The following table holds 9 crystals of three elements together with their longitudinal speed of sound and mean nearest-neighbour distance, all calculated by me with PBEsol in the unnamed code.

| crystal | structure | longitudinal speed of sound (km/s) | mean nearest-neighbour distance (Å) |
|---|---|---|---|
| YB2C2 | P4/mbm | 9.00 | 1.75 |
| SiCO4 | P2 | 8.26 | 1.44 |
| Si9Ge2Sn | Cm | 6.85 | 2.37 |
| Ca3HgO4 | P4/mmm | 5.85 | 2.35 |
| Al5PtW2 | P4/mmm | 5.28 | 2.71 |
| OsTeSe | Pmn2_1 | 4.93 | 2.51 |
| Cu6PtRh | P-6m2 | 4.71 | 2.55 |
| Zn3CdAs8 | C222 | 3.91 | 2.48 |
| AlInSe2 | C2/c | 2.84 | 2.59 |

Crystals with a higher longitudinal speed of sound mostly have a smaller mean nearest-neighbour distance. The tendency does not hold for Al5PtW2 and Zn3CdAs8: although the longitudinal speed of sound of Al5PtW2 (5.28 km/s) is higher than that of Zn3CdAs8 (3.91 km/s), the mean nearest-neighbour distance of Al5PtW2 (2.71 Å) is larger than that of Zn3CdAs8 (2.48 Å). In this table YB2C2 has the highest longitudinal speed of sound, 9.00 km/s, and AlInSe2 the lowest, 2.84 km/s.